Mean nearest-neighbour distance and surface energy across films with (100) faces

The table below lists mean nearest-neighbour distance and surface energy for 10 films with (100) faces, all calculated with EAM in LAMMPS.

| crystal | crystal structure | film | mean nearest-neighbour distance (Å) | surface energy (J/m²) |
|---|---|---|---|---|
| TiW4(100) | C2/m | 6.4 Å | 2.709 | 3.18 |
| TaWMo(100) | Fmm2 | 7.9 Å | 2.729 | 2.62 |
| Ta8Pt(100) | I4/mmm | 19.2 Å | 2.820 | 2.48 |
| Ni2Cu5(100) | C2/m | 8.2 Å | 2.514 | 2.44 |
| Pd2Pt3(100) | C2/m | 8.0 Å | 2.699 | 2.07 |
| Fe3Ni2(100) | C2/m | 11.3 Å | 2.397 | 1.94 |
| Fe3Co2Ni(100) | Cmmm | 3.9 Å | 2.429 | 1.69 |
| Al2Cu(100) | I4/mcm | 9.0 Å | 2.504 | 1.31 |
| AlCu(100) | C2/m | 8.6 Å | 2.561 | 1.22 |
| MgPb(100) | Pmma | 8.0 Å | 3.247 | 0.42 |

Knowing the mean nearest-neighbour distance here doesn't tell you much about the surface energy. For Ni2Cu5(100) and Al2Cu(100) the mean nearest-neighbour distance is close, 2.514 Å against 2.504 Å. The surface energy is not: 2.44 J/m² against 1.31 J/m². Of all crystals in the table, MgPb(100) has the largest mean nearest-neighbour distance (3.247 Å) and Fe3Ni2(100) the smallest mean nearest-neighbour distance (2.397 Å).